For 10 crystals that contain arsenic, the effective hole mass, Debye temperature, Young's modulus and Poisson's ratio were calculated with PBEsol, using GPAW 26.7.0. The results are given in the table below.

\begin{tabular}{lrrrrr}
\hline
crystal & structure & hole mass (mₑ) & elastic Debye temperature (K) & Young's modulus (GPa) & Poisson's ratio \\
\hline
Al3InSb2As2 & Amm2 & 0.11 & 286 & 77 & 0.2755 \\
Al2InSbAs2 & I-4m2 & 0.13 & 291 & 80 & 0.2783 \\
Al2InAs3 & Imm2 & 0.17 & 320 & 89 & 0.2777 \\
MgGeAsP & I2\_12\_12\_1 & 0.20 & 321 & 72 & 0.3096 \\
AlGa2As3 & P3m1 & 0.11 & 343 & 103 & 0.2595 \\
Al4Sb2AsP & I-4 & 0.26 & 344 & 89 & 0.2740 \\
Zn3Al3As2PS3 & Cm & 0.30 & 387 & 98 & 0.2854 \\
BeGeAs2 & I-42d & 0.18 & 402 & 129 & 0.2169 \\
Li6SbAs & P4/mmm & 0.30 & 407 & 72 & 0.1788 \\
Al2AsP & P-4m2 & 0.28 & 442 & 108 & 0.2739 \\
\hline
\end{tabular}

Crystals with a larger effective hole mass tend to have a higher Debye temperature as well. The tendency does not hold for every pair. For Al2InAs3, the effective hole mass is larger than for AlGa2As3 (0.17 mₑ and 0.11 mₑ), but the Debye temperature is lower (320 K and 343 K). Among the crystals listed, 3 contain indium. Their mean effective hole mass is 0.14 mₑ, compared with 0.23 mₑ for the rest. It should be borne in mind that such calculations do not establish whether every one of these crystals can be made. Some are known only on paper.